Calculated elastic constant C33 and Poisson's ratio for crystals of two elements

The table below lists the elastic constant C33 and Poisson's ratio of 14 crystals of two elements, which I calculated with PET-OMat-S in UPET 0.3.1.

| crystal | C33 (GPa) | Poisson's ratio |
|---|---|---|
| SiGe9 (I-4m2) | 101 | 0.197 |
| GeO2 (P3_221) | 96 | 0.205 |
| Li2Zn (P6/mmm) | 82 | 0.246 |
| Na3P (P6_3/mmc) | 57 | 0.250 |
| Fe2Te3 (P-31c) | 93 | 0.277 |
| HgP2 (P4_32_12) | 91 | 0.277 |
| HfAl (P4/mmm) | 163 | 0.285 |
| MnNi2 (I4/mmm) | 190 | 0.298 |
| Al2Re (P6_3/mmc) | 213 | 0.309 |
| AlNi4 (I4/m) | 251 | 0.314 |
| Fe4Ni (I4/m) | 194 | 0.325 |
| Hf2C (CdI2 type) | 285 | 0.347 |
| NiPd (WC type) | 286 | 0.360 |
| Nb5W2 (I4/mmm) | 275 | 0.431 |

Sorting by elastic constant C33 roughly sorts by Poisson's ratio too, since higher elastic constants C33 tend to come with higher Poisson's ratios. I note SiGe9 against Na3P as an exception: the elastic constant C33 is 101 GPa vs. 57 GPa, so the elastic constant C33 of SiGe9 is higher, while its Poisson's ratio, 0.197, is lower than the 0.250 I get for Na3P. Averaged over the 4 crystals that contain nickel, the elastic constant C33 is 230 GPa. For the rest it is 146 GPa.